The table lists 10 crystals that contain cobalt with their net spin moment per atom and degree of spin polarisation near the Fermi level. We calculated these values with LDA, using CP2K 2026.2. Structural relaxation preceded these calculations and used PBE.

```
crystal,net moment per atom (μB),degree of spin polarisation (%)
Ti3Co3SiGe2 (P-62m),0.0,4.7
CoNiB2 (P4/mmm),0.2,12.1
Mn3CoSi4 (R3),0.2,18.9
VCo2Si (Heusler),0.7,32.4
FeCoNi2B2 (Fmm2),0.6,40.5
Co2B (I4/mcm),0.7,53.8
TiMnCo2 (Heusler),1.3,63.9
FeCo (Cmmm),2.2,65.2
AlCoNi (half-Heusler),0.4,67.0
Co4Cu3Ag (I4/mmm),0.9,73.4
```

Among these crystals, the degree of spin polarisation near the Fermi level is highest for Co4Cu3Ag (73.4 %). It is lowest for Ti3Co3SiGe2 (4.7 %). Crystals with a larger net spin moment per atom tend to have a higher degree of spin polarisation near the Fermi level. The trend is not strict. The trend does not hold for VCo2Si and AlCoNi. VCo2Si has a net spin moment per atom of 0.7 μB, which is larger than the 0.4 μB of AlCoNi. Its degree of spin polarisation near the Fermi level of 32.4 % is still lower than the 67.0 % of AlCoNi. The 3 crystals that contain silicon have a mean degree of spin polarisation near the Fermi level of 18.7 %. The remaining crystals average 53.7 %.